### Minimum direct gaps for crystals that contain carbon

The following 7 crystals that contain carbon are listed with their minimum direct gaps, as calculated in VASP with G0W0@PBEsol. Before these calculations, all structures had been relaxed with PBE. The column of mean atomic mass follows directly from each formula.

```
crystal	mean atomic mass (u)	minimum direct gap (eV)
SiC (zinc blende)	20.0	5.585
HfSiC2 (P6_3mc)	57.6	1.505
SiC (wurtzite)	20.0	4.952
LiC (Immm)	9.5	5.564
SnC (wurtzite)	65.4	1.301
GeC (wurtzite)	42.3	3.712
GeC7 (P-43m)	19.6	3.564
```

Minimum direct gap ranges from 1.301 eV for SnC to 5.585 eV for SiC (zinc blende). As a tendency, mean atomic mass is lower in crystals whose minimum direct gap is larger.

SiC (zinc blende) and GeC7 depart from this. The minimum direct gap of SiC (zinc blende) is larger (5.585 eV against 3.564 eV), but its mean atomic mass is higher (20.0 u against 19.6 u). Down one group, with the other element fixed, the minimum direct gap decreases step by step: SiC (wurtzite) 4.952 eV, GeC 3.712 eV, SnC 1.301 eV.